## Crystals that contain selenium: density and Poisson's ratio

Calculated with MACE-MPA-0+D3(BJ) in MACE 0.3.16: density and Poisson's ratio of 11 crystals that contain selenium.

```
crystal,density (g/cm³),Poisson's ratio
SbAsTeSe2 (R3m),6.210,0.32
BiSbTe2Se (C2/m),7.097,0.28
Mg3SeO6 (R-3),3.972,0.27
AlIn7Te2Se3S3 (P3m1),5.018,0.28
GaInSe2 (Pmn2_1),5.210,0.25
GeSnSe2S2 (Pm),5.080,0.28
Na2Sb2TeSe3 (Pm),5.145,0.27
Hf2Se3S (Pm),7.450,0.20
InSe (P6_3/mmc),5.301,0.29
MgCd2Te2Se (Cm),5.034,0.36
In8Se5S3 (Cm),5.018,0.28
```

Hf2Se3S has the highest density in the table, 7.450 g/cm³. Mg3SeO6 has the lowest, 3.972 g/cm³. Sorting by Poisson's ratio does not bring out any clear order in density. Mean density: 6.151 g/cm³ for the 3 crystals that contain antimony, 5.260 g/cm³ for the others.